For 9 crystals of space group Pmm2 that contain rhodium, PBEsol calculations in VASP 6.6.1 yield the Fermi velocity, volume per atom and density shown in the table.

| crystal | mean Fermi velocity (×10⁵ m/s) | volume per atom (Å³) | density (g/cm³) |
|---|---|---|---|
| NiPd2Rh | 2.28 | 13.383 | 11.615 |
| AlNiCuRh | 2.74 | 12.251 | 8.544 |
| Co2NiRh | 2.83 | 11.358 | 10.214 |
| CoRhRu2 | 3.42 | 12.660 | 11.935 |
| PtRh2Mo | 3.53 | 14.229 | 14.496 |
| Cu2AgRh | 3.74 | 13.448 | 10.430 |
| AlCuRh2 | 4.49 | 13.097 | 9.393 |
| RhRu3 | 5.17 | 13.355 | 12.624 |
| PtRhMo2 | 5.28 | 14.635 | 13.896 |

The volume per atom ranges from 11.358 Å³ for Co2NiRh up to 14.635 Å³ for PtRhMo2. The volume per atom and the density mostly increase together across the table. One exception is Cu2AgRh compared with CoRhRu2. Its volume per atom is larger (13.448 Å³ against 12.660 Å³), while its density is lower (10.430 g/cm³ against 11.935 g/cm³). The density follows from two numbers: the mean atomic mass and the volume per atom. Dividing the first, in u, by the second, in Å³, and multiplying by 1.6605 yields g/cm³. The 3 crystals that contain nickel have a mean volume per atom of 12.331 Å³, the others 13.571 Å³.